**Net spin moment per atom and band gap across crystals that contain oxygen**

The numbers below are calculated, not measured: net spin moment per atom and band gap for 6 crystals that contain oxygen, obtained with LDA in FLEUR. The mean atomic mass column needs no calculation at all, since the formula fixes it.

```
crystal,mean atomic mass (u),net moment per atom (μB),band gap (eV)
CoNiO2 (Pmmm),37,0.0,0.000
Nd2CuO4 (I4/mmm),59,0.8,0.000
Fe2CO (R-3m),35,0.9,0.000
GdYO3 (P3m1),59,1.4,3.179
Gd2SO2 (P-3m1),76,2.8,1.799
Gd2O3 (P-3m1),72,2.8,2.828
```

There is a general tendency for the mean atomic mass to be higher when the net spin moment per atom is larger, but it is a tendency, not a strict rule. Fe2CO and CoNiO2 go against the trend. The net spin moment per atom is larger for Fe2CO (0.9 μB versus 0.0 μB), but the mean atomic mass of Fe2CO (35 u) is lower than that of CoNiO2 (37 u). The mean net spin moment per atom is 2.3 μB for the 3 crystals that contain gadolinium and 0.6 μB for all the others.